Below you will find 7 crystals of space group P-42m that contain arsenic, together with their lattice parameter a and formation energy. These numbers were calculated using MACE and MACE-MPA-0. Bear in mind that the mean atomic mass needs no calculation of this kind, since it comes straight from the formula.

```
crystal	a (Å)	mean atomic mass (u)	formation energy (eV/atom)
Li7MnAs4	6.208	34	-0.4952
Mg7MnAs4	6.383	44	-0.2241
Ga5InAs2N8	4.726	45	0.0035
AlGaB2As4	5.152	52	-0.0147
Cu3AsSe2S2	5.466	61	-0.1719
AlGaIn2As4	5.951	78	-0.3112
MnAg7As4	6.417	92	0.1133
```

If you compare the mean atomic mass with the lattice parameter a, you will not find any clear pattern here.